This table holds lattice parameter a, Young's modulus, bulk modulus and Fermi velocity of 8 crystals with the fcc structure. Each value is a PBEsol result from CP2K.

| crystal | a (Å) | Young's modulus (GPa) | bulk modulus (GPa) | mean Fermi velocity (×10⁵ m/s) |
|---|---|---|---|---|
| Re | 3.880 | 495.0 | 393.82 | 7.337 |
| Fe | 3.411 | 493.4 | 327.02 | 3.771 |
| Rh | 3.791 | 452.6 | 303.13 | 6.237 |
| Mn | 3.481 | 338.7 | 303.45 | 4.199 |
| Hf | 4.434 | 127.0 | 106.67 | 4.698 |
| Zr | 4.493 | 81.9 | 96.92 | 5.201 |
| Sc | 4.563 | 62.6 | 55.15 | 2.745 |
| Li | 4.364 | 15.0 | 13.66 | 8.352 |

- The table shows a tendency: a higher bulk modulus goes mostly with a smaller lattice parameter a.
- Against the trend, Re has a higher bulk modulus than Mn, 393.82 GPa against 303.45 GPa, and a lattice parameter a that is larger, 3.880 Å against 3.481 Å.
- Likewise, Zr does not follow the rule when set against Li. Its bulk modulus is higher (96.92 GPa against 13.66 GPa), but its lattice parameter a is larger (4.493 Å against 4.364 Å).
- Of all entries, Sc shows the largest lattice parameter a (4.563 Å) and Fe the smallest (3.411 Å).